Films with (11-20) faces and their surface energy and work function

For 11 films with (11-20) faces, we compute the surface energy and work function with PBE, using the unnamed plane-wave code, and collect the results in the table below.

| crystal | crystal structure | film | surface energy (J/m²) | work function (eV) |
|---|---|---|---|---|
| Ba2N(11-20) | R-3m | 4.0 Å | 0.15 | 1.74 |
| GaAg2Sn(11-20) | P-6m2 | 6.5 Å | 0.31 | 4.26 |
| Bi(11-20) | R-3m | 11.5 Å | 0.35 | 4.23 |
| CaEu(11-20) | WC type | 5.8 Å | 0.50 | 2.63 |
| Al2Tl2CoAu(11-20) | R-3m | 6.3 Å | 0.81 | 4.11 |
| CaGa2(11-20) | P6_3/mmc | 6.8 Å | 0.83 | 3.75 |
| Zn2Cu5(11-20) | R-3m | 3.9 Å | 1.35 | 4.11 |
| Cu3AgPt(11-20) | R3m | 6.8 Å | 1.38 | 4.48 |
| WSi2(11-20) | P6_422 | 10.0 Å | 1.96 | 4.52 |
| HfTaNb2N4(11-20) | P3m1 | 4.5 Å | 2.35 | 3.96 |
| ScNbC2(11-20) | R-3m | 4.8 Å | 3.11 | 3.79 |

WSi2(11-20) has the largest work function in the table (4.52 eV), and Ba2N(11-20) has the smallest work function (1.74 eV). For this set of crystals, knowing the surface energy tells us little about the work function.